## Band gap and ionisation energy for a set of films with (10-11) faces

Listed below are the calculated band gap and ionisation energy of 11 films with (10-11) faces. The calculations were done with HSE06 in VASP.

```
crystal          crystal structure             film  band gap (eV)  ionisation energy (eV)
SrTa2O6(10-11)               P-31m           10.4 Å          5.947                   8.188
GaSiO3(10-11)                P-31m           10.1 Å          4.765                   7.841
Sc6TeO12(10-11)                R-3           11.8 Å          4.681                   7.195
TiZnO3(10-11)                  R-3           16.7 Å          4.631                   7.753
MgGeO3(10-11)                  R-3           16.4 Å          4.332                   7.053
CaSnO3(10-11)                  R-3           18.2 Å          3.782                   6.053
Hf2CN4(10-11)                P-3m1           14.2 Å          3.696                   6.244
ZnGeO3(10-11)                  R-3           16.5 Å          3.615                   8.145
SrMg2As2(10-11)              P-3m1           16.9 Å          2.049                   4.150
La2O3(10-11)                 P-3m1           11.8 Å          1.842                   2.812
Si(10-11)                 P6_3/mmc  7.3 Å, H-capped          1.761                   5.184
```

Looking down the table, one sees that the band gap mostly follows the ionisation energy: crystals with a higher ionisation energy usually have a larger band gap. The trend does not hold for ZnGeO3(10-11) and Sc6TeO12(10-11). Although ZnGeO3(10-11) has the higher ionisation energy of the two (8.145 eV against 7.195 eV), its band gap is smaller than that of Sc6TeO12(10-11) (3.615 eV against 4.681 eV). Although the ionisation energy of SrTa2O6(10-11) (8.188 eV) is close to that of ZnGeO3(10-11) (8.145 eV), the two differ clearly in band gap, with 5.947 eV and 3.615 eV. The mean ionisation energy is 6.880 eV for the 8 crystals that contain oxygen and 5.193 eV for all other entries. Of all entries, SrTa2O6(10-11) shows the highest ionisation energy, at 8.188 eV, while La2O3(10-11) shows the lowest ionisation energy, at 2.812 eV.